The table below lists mean nearest-neighbour distance, elastic constant C12 and Young's modulus for 9 crystals that contain aluminium. These are calculated values, obtained with MACE-MPA-0 using MACE 0.3.16. The mean atomic mass column comes from the chemical formula alone, not from the calculations.

```
crystal	mean nearest-neighbour distance (Å)	C12 (GPa)	mean atomic mass (u)	Young's modulus (GPa)
Al4CoNi (P4/nmm)	2.45	72.73	37.59	123.24
AlGa3Sb2As2 (R3m)	2.55	33.74	78.69	67.27
Al3Ni2Au3 (P4mm)	2.59	122.59	98.66	91.86
AlInCoRu (P4mm)	2.60	95.59	75.45	183.97
InAlSb2 (R3m)	2.72	30.43	96.33	52.10
MgAl4HgO8 (F-43m)	1.97	140.04	32.92	186.51
AlAuS2 (R-3m)	2.36	44.24	72.02	82.55
AlRu (P2_13)	2.48	150.55	64.03	127.40
Al2CoRu (Heusler)	2.54	128.31	53.49	309.55
```

In most cases, a crystal whose elastic constant C12 is higher also has a Young's modulus that is higher. The trend does not hold everywhere. AlRu has a higher elastic constant C12 than Al2CoRu (150.55 GPa vs. 128.31 GPa), and still its Young's modulus (127.40 GPa) is lower than that of Al2CoRu (309.55 GPa). The highest elastic constant C12 in the table belongs to AlRu (150.55 GPa), and the lowest to InAlSb2 (30.43 GPa). The 3 crystals that contain ruthenium have a mean elastic constant C12 of 124.82 GPa, while the rest average 73.96 GPa.